Calculations with SevenNet-l3i5, carried out in SevenNet 0.13.0, provide the formation energy, elastic constant C44 and bulk modulus of the 11 crystals of space group Fm-3m listed below.

```
crystal    formation energy (eV/atom)  C44 (GPa)  bulk modulus (GPa)
Ba2ScHfO6                      −3.104       62.1               137.4
LaAl2BiO6                      −2.661      134.1               191.4
Ba2ScSnO6                      −2.539       62.4               130.6
Ti2GeSnO6                      −2.055       75.3               194.5
CaLaRu2O6                      −1.811       36.2               166.5
Cs2WCl6                        −1.467        4.5                 9.7
Rb2WCl6                        −1.431        5.4                10.8
K2WCl6                         −1.406        5.9                11.2
Y6Al2N                         −0.653       26.8                79.4
Ta3Nb                          −0.004       10.8               190.8
Fe7Cu                           0.066       87.8               105.2
```

The bulk modulus ranges from 9.7 GPa for Cs2WCl6 to 194.5 GPa for Ti2GeSnO6. The data indicate that bulk modulus and elastic constant C44 tend to increase together. A higher bulk modulus is mostly accompanied by a higher elastic constant C44. One exception is Ta3Nb, compared with Fe7Cu. Although the bulk modulus of Ta3Nb is higher (190.8 GPa against 105.2 GPa), its elastic constant C44 (10.8 GPa) is lower than that of Fe7Cu (87.8 GPa). Substituting one element by its heavier group neighbours lowers the bulk modulus step by step (K2WCl6 11.2 GPa, Rb2WCl6 10.8 GPa, Cs2WCl6 9.7 GPa).